**The band gaps of crystals of space group P2_1/m**

In this example, VASP and r2SCAN+D3(BJ) were used to calculate the band gaps for 7 crystals of space group P2_1/m, and the results are collected in the table below. For the geometry, the structures were taken as relaxed earlier with PBEsol. Keep in mind that the mean atomic mass needs no calculation of this kind, since the formula already fixes it.

\begin{tabular}{lrr}
\hline
crystal & band gap (eV) & mean atomic mass (u) \\
\hline
Si2GeN4 & 4.2 & 26 \\
Ge2SiN4 & 3.4 & 33 \\
BaSeS3 & 1.2 & 62 \\
Ag3SnP7 & 0.7 & 60 \\
CuAg2Sn & 0.0 & 99 \\
CuAu2Sn & 0.0 & 144 \\
Si2GeSb4 & 0.0 & 88 \\
\hline
\end{tabular}

Of the crystals listed, 3 contain germanium. Their mean band gap is 2.5 eV, while the others have a mean of 0.5 eV. One trend stands out: when the band gap is larger, the mean atomic mass is in most cases lower. Not every pair follows it. Compare BaSeS3 and Ag3SnP7: the band gap of BaSeS3 is 1.2 eV, that of Ag3SnP7 is 0.7 eV, but for the mean atomic mass we find 62 u for BaSeS3 and 60 u for Ag3SnP7, so the mean atomic mass of BaSeS3 is higher.